### Point defects in crystals that contain selenium compared by outward shift of the neighbours, maximum shift of a host atom and defect formation energy

The following table gives outward shift of the neighbours, maximum shift of a host atom and defect formation energy for each of 7 point defects in crystals that contain selenium, as calculated at the PBE+D3(BJ) level in SIESTA 5.4.2.

| crystal | crystal structure | defect | mean outward shift of neighbours (Å) | max. shift of a host atom (Å) | defect formation energy (eV) |
|---|---|---|---|---|---|
| Zn3SeS2 | C222_1 | Se-on-S antisite (site 2 of 2), cell of 24 atoms | 0.1 | 0.1 | 0.5 |
| Sn2Se3S | P3m1 | S-on-Sn antisite (next to 6 Se), cell of 24 atoms | -0.1 | 0.1 | 1.7 |
| Zn6SeS5 | P3m1 | Zn vacancy (site 4 of 6), cell of 35 atoms | -0.1 | 0.2 | 4.1 |
| Bi3SbTe4Se2 | R3m | Se vacancy (site 2 of 2), cell of 29 atoms | -0.2 | 0.2 | 1.9 |
| GeAsSe | – | Ge-on-As antisite, sheet, cell of 24 atoms | 0.1 | 0.3 | 0.9 |
| Hg3Te2Se | P3m1 | Hg-on-Te antisite (site 2 of 2), cell of 24 atoms | 0.0 | 0.7 | 2.4 |
| Mg3HgSeS3 | Pm | Hg vacancy, cell of 31 atoms | -0.4 | 0.8 | 2.5 |

When the crystals are compared pairwise, the one with the larger outward shift of the neighbours mostly has the lower defect formation energy. Against this trend, the Zn vacancy in Zn6SeS5 has a larger outward shift of the neighbours than the Se vacancy in Bi3SbTe4Se2 (-0.1 Å versus -0.2 Å), and still the defect formation energy of the Zn vacancy in Zn6SeS5 is higher: 4.1 eV against 1.9 eV. The defect energies are for neutral defects, with atoms exchanged with the pure elements.